The defect formation energy and gap between filled and empty levels of point defects in crystals that contain lead

The table below lists the defect formation energy and gap between filled and empty levels of 8 point defects in crystals that contain lead, all calculated with r2SCAN in the unnamed plane-wave code.

```
crystal     crystal structure                                             defect  defect formation energy (eV)  gap between filled and empty levels (eV)
Ba2TiPbO6                P4mm                  Ti interstitial, cell of 31 atoms                        -1.732                                     1.628
CrPb2O5                  C2/m  Cr-on-Pb antisite (5-fold site), cell of 32 atoms                        -0.858                                     0.423
Pb7TeSeS5                 R3m   Se-on-S antisite (site 3 of 5), cell of 42 atoms                         0.034                                     0.689
Pb6Te2Se3S               P3m1   S-on-Se antisite (site 1 of 3), cell of 48 atoms                         0.048                                     0.728
SnPb6Se6S                 R3m         Pb vacancy (site 4 of 6), cell of 41 atoms                         1.875                                     0.000
MgPbTeSe                  R3m                Te-on-Pb antisite, cell of 28 atoms                         2.154                                     0.709
Pb7TeSe5S                 R3m         Se vacancy (site 1 of 5), cell of 41 atoms                         2.578                                     0.554
CaMo2PbO8                 I-4         Mo vacancy (site 2 of 2), cell of 23 atoms                        15.236                                     1.301
```

For gap between filled and empty levels, the Ti interstitial in Ba2TiPbO6 sits at the upper end of the table with 1.628 eV and the Pb vacancy in SnPb6Se6S at the lower end with 0.000 eV. In this table, the defect formation energy does not rise or fall in any consistent way with the gap between filled and empty levels. If the table is split in two, the 5 crystals that contain selenium average 0.536 eV in gap between filled and empty levels, while the remaining ones average 1.117 eV. Each defect carries no charge, and its energy assumes that atoms are exchanged with the pure elements.